### The substitution energy, distance to the site's neighbours and change in volume per atom of point defects in crystals that contain nitrogen

This table collects the substitution energy, distance to the site's neighbours and change in volume per atom of 6 point defects in crystals that contain nitrogen. Each value was calculated in UPET with PET-OMat-S.

| crystal | crystal structure | defect | substitution energy (eV) | mean distance to neighbours (Å) | change in volume (%) |
|---|---|---|---|---|---|
| NbN | NiAs type | Co-doped, cell of 48 atoms | 3.09 | 2.2365 | -0.620 |
| HfTi3C3N | R3m | Na-doped, cell of 32 atoms | 5.02 | 2.3264 | -0.287 |
| Ge3N4 | Fd-3m | C-doped, cell of 28 atoms | 2.89 | 1.9834 | 1.023 |
| GaN | wurtzite | Sb-doped, +0.75% biaxial strain in the (0001) plane, cell of 36 atoms | 4.14 | 2.2049 | 1.839 |
| InAlN2 | P3m1 | Sn-doped, cell of 36 atoms | 3.04 | 2.1353 | 2.048 |
| Si3Ge3N8 | P-6 | Bi-doped, cell of 28 atoms | 4.96 | 2.1395 | 4.253 |

The highest substitution energy in the table belongs to Na-doped HfTi3C3N (5.02 eV), the lowest to C-doped Ge3N4 (2.89 eV). The table shows a tendency for the distance to the site's neighbours to be larger in crystals whose substitution energy is higher. One counterexample is Bi-doped Si3Ge3N8, whose substitution energy of 4.96 eV is higher than that of Co-doped NbN (3.09 eV). Its distance to the site's neighbours of 2.1395 Å is nevertheless smaller than the 2.2365 Å found for Co-doped NbN.